Computed volume per atom and maximum zone-centre phonon frequency without LO shift for crystals of three elements

The values in the table are the volume per atom and maximum zone-centre phonon frequency without LO shift of 8 crystals of three elements, each calculated with PBE in CP2K 2026.2.

| crystal | structure | volume per atom (Å³) | max. phonon at Γ, no LO shift (cm⁻¹) |
|---|---|---|---|
| TiWTe8 | P422 | 30.53 | 225.6 |
| GeSnSe4 | Cmmm | 26.97 | 195.8 |
| Zn2TeSe | R3m | 26.81 | 203.9 |
| HfSiGe2 | P-4m2 | 25.45 | 317.9 |
| Si2GeC | P-4m2 | 15.33 | 607.7 |
| Ti2ZnN2 | P4mm | 15.26 | 622.1 |
| ScAlN2 | P-4m2 | 12.53 | 648.5 |
| CoRuSi2 | P4/mmm | 11.76 | 447.3 |

- Crystals with a larger volume per atom mostly had a lower maximum zone-centre phonon frequency without LO shift.
- The tendency did not hold for Ti2ZnN2 and CoRuSi2. Although Ti2ZnN2 had the larger volume per atom, 15.26 Å³ against 11.76 Å³, its maximum zone-centre phonon frequency without LO shift was higher (622.1 cm⁻¹ against 447.3 cm⁻¹).
- The largest volume per atom belonged to TiWTe8 (30.53 Å³), the smallest to CoRuSi2 (11.76 Å³).